Calculated formation energy, density and volume per atom for crystals of space group Fm-3m that contain oxygen

For 15 crystals of space group Fm-3m that contain oxygen, the formation energy, density and volume per atom were calculated with SevenNet-0 in SevenNet 0.13.0 and are given in the table. Mean atomic masses are taken from the chemical formula and are not results of the calculations.

| crystal | formation energy (eV/atom) | mean atomic mass (u) | density (g/cm³) | volume per atom (Å³) |
|---|---|---|---|---|
| Ba2HfTiO6 | −3.27 | 59.7 | 7.1 | 13.931 |
| ZrTiGe2O6 | −1.96 | 38.0 | 4.9 | 12.882 |
| Ba2YNbO6 | −3.09 | 55.2 | 5.8 | 15.713 |
| CaTi2SnO6 | −2.67 | 35.1 | 4.8 | 12.050 |
| SrRu2SnO6 | −1.31 | 50.4 | 6.7 | 12.531 |
| In6IrGe2O8 | −1.30 | 67.9 | 7.1 | 15.959 |
| Ba2YRuO6 | −2.47 | 56.1 | 6.2 | 15.107 |
| SrHfRu2O6 | −1.39 | 56.4 | 7.7 | 12.119 |
| Ca2HfSnO6 | −2.72 | 47.3 | 5.8 | 13.611 |
| Sr2HfPbO6 | −2.52 | 65.7 | 7.3 | 14.934 |
| SrTi2SnO6 | −2.70 | 39.8 | 5.4 | 12.291 |
| BaTi2SnO6 | −2.67 | 44.8 | 5.8 | 12.725 |
| ZrRuPb2O6 | −1.68 | 70.3 | 8.5 | 13.681 |
| Sr2TiSnO6 | −2.71 | 43.8 | 5.6 | 13.079 |
| Ba2InReO6 | −2.14 | 67.2 | 7.7 | 14.512 |

A volume per atom of 15.959 Å³ is calculated for In6IrGe2O8, the largest value in the table. The smallest, 12.050 Å³, belongs to CaTi2SnO6. The mean atomic mass mostly increases along with the volume per atom. An exception is Ba2YNbO6: its volume per atom is larger than that of ZrRuPb2O6 (15.713 Å³ against 13.681 Å³), yet its mean atomic mass is lower (55.2 u against 70.3 u). In addition, Sr2TiSnO6 deviates from the tendency when compared with SrHfRu2O6. Its volume per atom is larger (13.079 Å³ compared with 12.119 Å³), whereas its mean atomic mass is lower than that of SrHfRu2O6 (43.8 u compared with 56.4 u). A mean volume per atom of 12.715 Å³ is found for the 6 crystals that contain tin, compared with 14.315 Å³ for the rest. Despite almost equal values of volume per atom, 12.050 Å³ for CaTi2SnO6 and 12.119 Å³ for SrHfRu2O6, the mean atomic mass is 35.1 u for the one and 56.4 u for the other. Along CaTi2SnO6 12.050 Å³, SrTi2SnO6 12.291 Å³, BaTi2SnO6 12.725 Å³, where only one element changes down a group, the volume per atom increases at every step.